Computed distance to the site's neighbours and change in volume per atom for a set of point defects in crystals that contain silicon

We calculate the distance to the site's neighbours and change in volume per atom of 14 point defects in crystals that contain silicon with PET-OMAD-S, using UPET, and collect the results in the table below.

| crystal | crystal structure | defect | mean distance to neighbours (Å) | change in volume (%) |
|---|---|---|---|---|
| SiGe | Pmm2 | C-doped, cell of 24 atoms | 2.03 | -5.25 |
| Si3C | C2/m | O-doped, cell of 32 atoms | 1.44 | -1.52 |
| TiNbSi2Ge2 | C2 | 25% W | 2.71 | -1.02 |
| CoNi2Si6 | Immm | Cu-doped, cell of 36 atoms | 2.44 | -0.19 |
| Si3Sn2 | R3m | 16.7% P | 2.53 | 0.01 |
| Si5Sn | C2/m | 16.7% In | 2.53 | 0.01 |
| TaNbSi2 | Pmm2 | 6.25% As | 2.90 | 0.20 |
| WSi2 | I4/mmm | Ta-doped, −3.6% biaxial strain in the (001) plane, cell of 27 atoms | 2.59 | 0.59 |
| Pd2Si | P-62m | Ge-doped, cell of 27 atoms | 2.51 | 0.79 |
| TaSiC2 | P3m1 | Al-doped, cell of 32 atoms | 2.02 | 0.85 |
| SiGe5N8 | Pm | 20% Al | 1.86 | 0.90 |
| NbSiC2 | Cm | 12.5% Sb, +1.2% biaxial strain in the (11-20) plane | 2.11 | 1.33 |
| Si | diamond | 6.25% Al | 2.40 | 2.06 |
| CoNiSi2 | Pmn2_1 | 25% Zn | 2.52 | 2.72 |

The distance to the site's neighbours and the change in volume per atom show no clear relation in this table.